Calculated effective hole mass, entropy at 298 K and c-axis phonon-limited electron mobility at 300 K of crystals that contain aluminium

For 9 crystals that contain aluminium, we calculated the effective hole mass, entropy at 298 K and c-axis phonon-limited electron mobility at 300 K with PBEsol as implemented in Quantum ESPRESSO 7.5. For the mobility, the bands were fitted to HSE06 in VASP, and the electron–phonon couplings come from a GGA in Quantum ESPRESSO.

| crystal | hole mass (mₑ) | entropy at 298 K (J/(K·mol of atoms)) | c-axis phonon-limited electron mobility at 300 K (cm²/(V s)) |
|---|---|---|---|
| ScAl2N3 (P3m1) | 1.76 | 12.75 | 87.99 |
| Al2AsP (P3m1) | 0.33 | 24.68 | 102.00 |
| Al4C3 (R-3m) | 0.72 | 12.68 | 125.76 |
| AlAs (wurtzite) | 0.28 | 27.91 | 267.93 |
| ScAlN2 (R-3m) | 0.48 | 13.23 | 541.27 |
| AlBP2 (R3m) | 0.34 | 16.32 | 594.40 |
| AlBP2 (P3m1) | 0.41 | 16.87 | 740.82 |
| GaAlAs2 (P-4m2) | 0.15 | 30.36 | 1443.56 |
| AlInAs2 (R3m) | 0.09 | 33.14 | 1813.76 |

Crystals with a higher entropy at 298 K tend to have a smaller effective hole mass. A departure from this pattern appears for ScAl2N3 and Al4C3. The entropy at 298 K is higher for ScAl2N3 (12.75 J/(K·mol of atoms)) than for Al4C3 (12.68 J/(K·mol of atoms)), yet the effective hole mass is larger for ScAl2N3 (1.76 mₑ) than for Al4C3 (0.72 mₑ).